This table contains calculated values of lattice parameter a, density, density of states near the Fermi level and Fermi velocity for 9 crystals of the Cu3Au type that contain zinc. The calculations used r2SCAN+rVV10 and were carried out in VASP 6.6.1.

```
crystal  a (Å)  density (g/cm³)  DOS within 0.2 eV of the Fermi level (states/eV per atom)  mean Fermi velocity (×10⁵ m/s)
ZnGa3     4.04             6.89                                                       0.28                           16.82
TaZn3     3.88            10.74                                                       0.29                            6.27
ZnAu3     4.04            16.48                                                       0.30                           10.58
Zn3Sb     4.16             7.32                                                       0.31                           12.71
NbZn3     3.89             8.16                                                       0.32                            5.80
HfZn3     3.98             9.87                                                       0.57                            5.08
ZrZn3     4.02             7.34                                                       0.61                            4.56
ZnNi3     3.52             9.16                                                       0.70                            3.40
TiZn3     3.87             7.00                                                       0.74                            3.78
```

A higher density of states near the Fermi level is mostly accompanied by a lower Fermi velocity. Compare Zn3Sb (density of states near the Fermi level 0.31 states/eV per atom, Fermi velocity 12.71 ×10⁵ m/s) with TaZn3 (density of states near the Fermi level 0.29 states/eV per atom, Fermi velocity 6.27 ×10⁵ m/s). Here the crystal with the higher density of states near the Fermi level has the higher Fermi velocity. The density of states near the Fermi level falls step by step along TiZn3 0.74 states/eV per atom, ZrZn3 0.61 states/eV per atom, HfZn3 0.57 states/eV per atom, where only one element changes, each time to the element below it in the same group.